Here we have 12 crystals that contain sulfur, and the table gives their formation energy, density and mean nearest-neighbour distance as we calculate them with PET-OMAD-S in UPET. The mean atomic mass in the table doesn't come from the calculations. We get it straight from the formula.

```
crystal,formation energy (eV/atom),density (g/cm³),mean atomic mass (u),mean nearest-neighbour distance (Å)
Li2S (Pn-3m),-0.988,1.1,15,2.2427
Ag5PS4Cl2 (Amm2),-0.287,5.2,64,2.3238
Na6AsPSe4S4 (P1),-0.769,3.2,43,2.4477
BaS2 (C2/c),-1.471,3.9,67,2.4550
GaTlS2 (I4/mcm),-0.610,6.1,85,2.5028
ZrS2 (I4_1/amd),-1.495,3.8,52,2.5253
In2GeS4 (I-4m2),-0.410,4.8,62,2.5383
Li2In4Bi2SeS3 (C2),-0.514,5.4,89,2.5409
AlTlSeS (R3m),-0.746,6.6,86,2.6609
Li2TlCuS2 (P-6m2),-0.300,5.3,58,2.6888
MgPb4Se2S3 (Cm),-0.686,7.3,111,2.7912
SnPbSeS (P3m1),-0.438,6.8,109,2.8981
```

The mean nearest-neighbour distance runs from 2.2427 Å for Li2S up to 2.8981 Å for SnPbSeS. If we compare any two crystals, the one with the higher density most often has the larger mean nearest-neighbour distance as well. Ag5PS4Cl2 breaks this: its density is 5.2 g/cm³ against 3.8 g/cm³ for ZrS2, so it has the higher density, yet its mean nearest-neighbour distance of 2.3238 Å is smaller than the 2.5253 Å of ZrS2. GaTlS2 and In2GeS4 break the pattern too: GaTlS2 has the higher density (6.1 g/cm³ against 4.8 g/cm³), yet its mean nearest-neighbour distance is smaller, 2.5028 Å against 2.5383 Å.